# Work function and density of states near the Fermi level for a set of films with (001) faces

optB86b-vdW calculations in VASP give the work function and density of states near the Fermi level of the 15 films with (001) faces listed here. Relaxation of the structures was done separately, with PBEsol.

| crystal | crystal structure | film | work function (eV) | DOS within 0.2 eV of the Fermi level (states/eV per atom) |
|---|---|---|---|---|
| Ir(001) | fcc | 7.7 Å | 5.797 | 1.47 |
| CoNi2PtSi4(001) | P2_1/m | 7.7 Å | 5.240 | 0.47 |
| Re2Si(001) | I4/mmm | 9.5 Å | 4.889 | 0.96 |
| PtSi(001) | Pnma | 11.8 Å | 4.882 | 0.28 |
| NiCu6(001) | – | 8 Å, Cu at the surface | 4.754 | 0.42 |
| CuAg(001) | – | 9 Å, Ag at the surface | 4.671 | 0.28 |
| NiSi(001) | – | 11 Å, Ni at the surface | 4.584 | 0.38 |
| Al2Cu(001) | – | 13 Å, Cu at the surface | 4.252 | 0.37 |
| PtBi2(001) | Pa-3 | 13.4 Å | 4.247 | 0.40 |
| MoGe2(001) | Pnma | 8.5 Å | 4.186 | 0.50 |
| Zr2Ag(001) | – | 12 Å, Zr at the surface | 3.941 | 1.36 |
| TiSi2(001) | Fddd | 10.6 Å | 3.859 | 0.56 |
| Ti2N(001) | I4_1/amd | 8.8 Å | 3.756 | 0.56 |
| Zr2HfN3(001) | Immm | 9.6 Å | 3.114 | 0.39 |
| YSe(001) | rock salt | 17.1 Å | 2.848 | 0.47 |

In this table, density of states near the Fermi level and work function show no clear relation.